The values in the table are the volume per atom, transverse speed of sound, elastic constant C33 and Poisson's ratio of 7 crystals that contain aluminium, each calculated with PBEsol in GPAW.

| crystal | structure | volume per atom (Å³) | transverse speed of sound (km/s) | C33 (GPa) | Poisson's ratio |
|---|---|---|---|---|---|
| Al3BiSbAs | P3m1 | 27.86 | 2.41 | 105.7 | 0.28 |
| NbAl2 | P6/mmm | 16.03 | 3.53 | 290.4 | 0.30 |
| AlNiRu | P3m1 | 12.63 | 3.40 | 439.9 | 0.31 |
| Ta2Al3Ir | P6_3/mmc | 15.17 | 3.13 | 360.7 | 0.26 |
| AlCd2AgS4 | I-42m | 22.63 | 2.08 | 79.8 | 0.37 |
| AlGa2As3 | I-4m2 | 23.01 | 2.95 | 108.6 | 0.26 |
| AlCu2Ru | P-3m1 | 12.82 | 2.97 | 330.7 | 0.32 |

Among these crystals, Al3BiSbAs had the largest volume per atom, at 27.86 Å³, and AlNiRu the smallest, at 12.63 Å³. Broadly, the crystals with the higher elastic constants C33 were those with the smaller volumes per atom. One exception was Al3BiSbAs compared with AlCd2AgS4. Its elastic constant C33 was higher, at 105.7 GPa versus 79.8 GPa, but its volume per atom, at 27.86 Å³, was larger than the 22.63 Å³ of AlCd2AgS4.